# Table of band gap and ionisation energy for films with (11-20) faces

Listed below are 18 films with (11-20) faces with their band gap and ionisation energy, all calculated with PBE using the unnamed plane-wave code.

```
crystal,crystal structure,film,band gap (eV),ionisation energy (eV)
Al2CS(11-20),R3m,13.8 Å,0.9,4.730
In2BSb2P(11-20),P3m1,4.2 Å,1.1,5.014
Al4Ga6Sb5P5(11-20),–,"9 Å, P at the surface",0.5,4.962
CaSb2O6(11-20),P-31m,10.6 Å,1.8,7.156
Be3CdTe2S2(11-20),R3m,5.9 Å,1.6,5.561
Al2Ga2Sb3As(11-20),R3m,8.7 Å,0.8,4.796
In2CS(11-20),R3m,5.8 Å,0.4,4.753
Si3Ge(11-20),P3m1,"11.7 Å, H-capped",1.2,4.570
ZnHgO2(11-20),P3m1,6.8 Å,1.2,6.175
Li2ClF(11-20),P3m1,7.1 Å,5.6,7.278
CdSe(11-20),NiAs type,4.1 Å,1.3,6.032
LiNbO3(11-20),R3c,7.8 Å,3.1,7.184
GdYSb2(11-20),R-3m,4.4 Å,0.5,4.318
Al2InN3(11-20),P3m1,8.1 Å,1.0,5.141
GaInAs2(11-20),P3m1,6.3 Å,0.9,5.214
Sc2SeC(11-20),R3m,11.4 Å,1.1,3.491
ScInO3(11-20),R3c,10.9 Å,2.0,6.561
AlInP2(11-20),R3m,16.2 Å,1.3,5.373
```

As a tendency, the band gap increases with the ionisation energy. An exception appears when Al4Ga6Sb5P5(11-20) is compared with Sc2SeC(11-20). With an ionisation energy of 4.962 eV against 3.491 eV, Al4Ga6Sb5P5(11-20) has the higher ionisation energy, while its band gap (0.5 eV) is smaller than that of Sc2SeC(11-20) (1.1 eV). For the 4 crystals that contain oxygen, the mean ionisation energy is 6.769 eV, against 5.088 eV for the rest. A similar ionisation energy does not imply a similar band gap: Li2ClF(11-20) and LiNbO3(11-20) have ionisation energies of 7.278 eV and 7.184 eV but band gaps of 5.6 eV and 3.1 eV.